Table of work function, surface energy and density of states near the Fermi level for films with (11-20) faces

For 13 films with (11-20) faces I calculated the work function, surface energy and density of states near the Fermi level with PBEsol, using Quantum ESPRESSO, and collected the results below.

```
crystal        crystal structure    film  work function (eV)  surface energy (J/m²)  DOS within 0.2 eV of the Fermi level (states/eV per atom)
ZrMoN2(11-20)              P-6m2   7.5 Å               3.767                  1.859                                                        0.7
NbWC(11-20)                 P3m1   6.2 Å               3.961                  3.653                                                        0.8
In2Bi(11-20)               P-6m2  10.9 Å               4.071                  0.394                                                        0.5
ZrTiN2(11-20)              P-6m2   6.1 Å               3.579                  2.725                                                        0.6
AlCu(11-20)                 R-3m   9.6 Å               4.372                  1.323                                                        0.4
NiPd(11-20)              WC type   5.3 Å               4.819                  2.013                                                        1.7
Mo2N(11-20)                 R-3m   4.3 Å               4.083                  3.043                                                        0.9
AuPd(11-20)              WC type   8.4 Å               5.195                  1.651                                                        0.9
TaSiC2(11-20)             P6_3mc   6.4 Å               4.021                  2.056                                                        0.3
La2CCl(11-20)               R-3m   3.8 Å               2.451                  0.798                                                        1.0
Si4GeC(11-20)               P3m1   7.3 Å               4.861                  1.216                                                        0.2
NiTeSe(11-20)               P3m1   9.2 Å               4.816                  0.779                                                        0.5
NiRu2(11-20)               P-3m1   3.9 Å               4.452                  2.935                                                        1.4
```

Work function and surface energy don't follow each other in any obvious way here. A similar work function doesn't mean a similar surface energy. In2Bi(11-20) has 4.071 eV and TaSiC2(11-20) has 4.021 eV, but their surface energy comes out at 0.394 J/m² and 2.056 J/m². For the 3 crystals that contain nickel, the work function averages 4.696 eV. The others average 4.036 eV.